Computed volume per atom and band gap of crystals of space group P2_1/m

We ran PBE+D3(BJ) calculations in VASP on 11 crystals of space group P2_1/m, and the table shows the resulting volume per atom and band gap.

| crystal | volume per atom (Å³) | band gap (eV) |
|---|---|---|
| AlB3P2N2 | 12.83 | 0.93 |
| Cu2BiSbO4 | 14.16 | 0.54 |
| CdBiClO2 | 19.11 | 2.96 |
| Tl4O3 | 19.86 | 0.68 |
| WSnS4 | 20.05 | 0.00 |
| Cu2BiSbS4 | 20.75 | 0.47 |
| CaMgCd2Cl8 | 24.84 | 3.81 |
| HgSCl | 25.14 | 0.00 |
| ZrSnTeSe3 | 26.64 | 0.00 |
| Sb2TeSeS | 27.62 | 0.00 |
| BaSb2 | 34.22 | 0.00 |

The volume per atom ranges from 12.83 Å³ for AlB3P2N2 up to 34.22 Å³ for BaSb2. As a rule of thumb for this table, a larger volume per atom goes along with a smaller band gap, though not in every case. CaMgCd2Cl8 and Cu2BiSbO4 break the pattern: CaMgCd2Cl8 has the larger volume per atom of the two (24.84 Å³ versus 14.16 Å³), and still its band gap (3.81 eV) is larger than that of Cu2BiSbO4 (0.54 eV). CaMgCd2Cl8 and HgSCl have nearly the same volume per atom, 24.84 Å³ and 25.14 Å³, yet their band gap differs clearly, at 3.81 eV and 0.00 eV. Splitting the table helps here: the 3 crystals that contain oxygen reach a mean volume per atom of 17.71 Å³, and the remaining ones 24.01 Å³.